The table below lists the formation energy and band gap of 8 crystals that contain potassium, as calculated with PBE+D3(BJ) in SIESTA. The mean atomic mass follows from the formula of each crystal and is not among the calculated results. Calculations of this kind do not show whether all of these crystals can actually be made, and some of them exist only on paper.

| crystal | structure | formation energy (eV/atom) | band gap (eV) | mean atomic mass (u) |
|---|---|---|---|---|
| KAgGeF6 | F-43m | -2.2490 | 2.129 | 37.07 |
| K3BrCl2 | Immm | -2.2306 | 4.904 | 44.68 |
| KBa2Na3Sn2O8 | P1 | -1.9346 | 1.415 | 46.76 |
| KBaNaSnO4 | P-1 | -1.9287 | 1.311 | 47.77 |
| K5Sr2As3 | I4/mmm | -0.7108 | 0.364 | 59.55 |
| K4I3F | Pm-3m | -1.9869 | 3.882 | 69.51 |
| K2Mg2BiSb | P4mm | -0.5781 | 0.967 | 76.26 |
| K2AuP | Cmcm | -0.4997 | 0.960 | 76.53 |

Crystals with a higher mean atomic mass mostly have a higher formation energy as well. Compare K4I3F with KBaNaSnO4. The mean atomic mass of K4I3F is 69.51 u, that of KBaNaSnO4 47.77 u, and yet the formation energy of K4I3F (-1.9869 eV/atom) is lower than that of KBaNaSnO4 (-1.9287 eV/atom). Of all the crystals listed, K2AuP has the highest formation energy (-0.4997 eV/atom) and KAgGeF6 the lowest (-2.2490 eV/atom).